Calculated outward shift of the neighbours and defect formation energy of selenium vacancies

For 10 selenium vacancies we tabulate the outward shift of the neighbours and defect formation energy. These are computed results, obtained with PET-MAD-S 1.6 using UPET 0.3.1.

```
crystal    crystal structure                                                               defect  mean outward shift of neighbours (Å)  defect formation energy (eV)
PbSe               rock salt                                         Se vacancy, cell of 31 atoms                                 -0.09                          2.87
Cd2SeS                 P-4m2                                         Se vacancy, cell of 31 atoms                                 -0.38                          3.05
TiSe               NiAs type                                         Se vacancy, cell of 35 atoms                                 -0.09                          1.51
MgZnSeS                 P3m1                          Se vacancy (next to 4 Mg), cell of 47 atoms                                 -0.20                          4.33
SnPbSeS                  R3m                                         Se vacancy, cell of 27 atoms                                 -0.12                          2.09
Cd4SeS3                 P3m1                                         Se vacancy, cell of 31 atoms                                 -0.27                          2.98
Zn2HgSeS2               P3m1                 Se vacancy (next to 1 Hg and 3 Zn), cell of 35 atoms                                 -0.25                          2.46
ZrSnSe4                    –          Se vacancy (next to 2 Sn and 1 Zr), sheet, cell of 35 atoms                                  0.36                          0.90
YSe                   I4/mmm  Se vacancy, −2% biaxial strain in the (001) plane, cell of 31 atoms                                 -0.15                         -0.36
Zr4HfSe10               R-3m                           Se vacancy (site 3 of 5), cell of 44 atoms                                  0.05                          0.22
```

Of the crystals listed, the Se vacancy in MgZnSeS has the highest defect formation energy (4.33 eV) and the Se vacancy in YSe the lowest (-0.36 eV). There is a tendency, rather than a strict rule, for a larger outward shift of the neighbours to accompany a lower defect formation energy. One case running against this is the Se vacancy in PbSe, whose outward shift of the neighbours (-0.09 Å) exceeds that of the Se vacancy in YSe (-0.15 Å) while its defect formation energy (2.87 eV) is higher than that of the Se vacancy in YSe (-0.36 eV). Another counter-example is given by the Se vacancy in MgZnSeS and the Se vacancy in Cd4SeS3. Although the Se vacancy in MgZnSeS has a larger outward shift of the neighbours (-0.20 Å, against -0.27 Å for the Se vacancy in Cd4SeS3), its defect formation energy of 4.33 eV is higher than the 2.98 eV found for the Se vacancy in Cd4SeS3. If we separate out the 5 crystals that contain sulfur, their mean defect formation energy comes to 2.98 eV, compared with 1.03 eV for the rest.

The energies below are for neutral defects, where atoms are exchanged with the pure elements.